## Calculated substitution energy and density of states near the Fermi level for point defects in crystals that contain aluminium

We take 18 point defects in crystals that contain aluminium and compare their substitution energy and density of states near the Fermi level, calculated with PBEsol using VASP 6.6.1.

```
crystal     crystal structure                                                               defect  substitution energy (eV)  DOS within 0.4 eV of the Fermi level (states/eV per atom)
Al2CuIr                  Cmme  Cd-doped, +1.2% biaxial strain in the (010) plane, cell of 32 atoms                       1.7                                                      0.089
ScAl2             cubic Laves                                           Cd-doped, cell of 24 atoms                       0.6                                                      0.596
Al2Pt                  I4/mmm    Pd-doped, +1% biaxial strain in the (001) plane, cell of 24 atoms                       0.8                                                      0.402
Al2Ni               CdI2 type                                           Sn-doped, cell of 27 atoms                       0.9                                                      0.443
Zr4Al2CS                P-3m1                                            N-doped, cell of 32 atoms                      −2.3                                                      0.451
LuAl2             cubic Laves                                           Ca-doped, cell of 24 atoms                       0.6                                                      0.495
AlMoB                    Cmcm                                           Zn-doped, cell of 30 atoms                       0.4                                                      0.223
MnAlCo2               Heusler                                           Cu-doped, cell of 32 atoms                       1.0                                                      0.733
TiAl2                    Cmmm                                           Hf-doped, cell of 36 atoms                       0.1                                                      0.478
Al5Ag                    C2/m                                           Pd-doped, cell of 36 atoms                      −1.6                                                      0.343
MnAl6                    Cmcm                                           Ti-doped, cell of 28 atoms                       1.3                                                      0.454
Al4CuPt3                   R3                                           Ge-doped, cell of 32 atoms                       1.6                                                      0.244
AlNi2AuSb2                R3m                                           Pb-doped, cell of 24 atoms                       0.8                                                      0.416
Al3Cu                    C2/m                                           Ga-doped, cell of 36 atoms                       0.0                                                      0.336
LaAl3Au                  I4mm                                           Zn-doped, cell of 25 atoms                       0.5                                                      0.334
Al2Cu            antifluorite                                           Sn-doped, cell of 24 atoms                       0.4                                                      0.277
Sc2AlSi2               P4/mbm                                           Cd-doped, cell of 30 atoms                       0.4                                                      0.363
Al5Ni2                   R-3m                                           Ge-doped, cell of 28 atoms                       0.2                                                      0.392
```

Knowing the density of states near the Fermi level here tells you little about the substitution energy. Same density of states near the Fermi level roughly, 0.451 states/eV per atom for N-doped Zr4Al2CS and 0.454 states/eV per atom for Ti-doped MnAl6, but a clear gap in substitution energy, −2.3 eV against 1.3 eV. Averaged over the 4 crystals that contain copper, the density of states near the Fermi level is 0.237 states/eV per atom, against 0.437 states/eV per atom for the rest.

Each defect is neutral, and the energies count atoms as exchanged with the pure elements.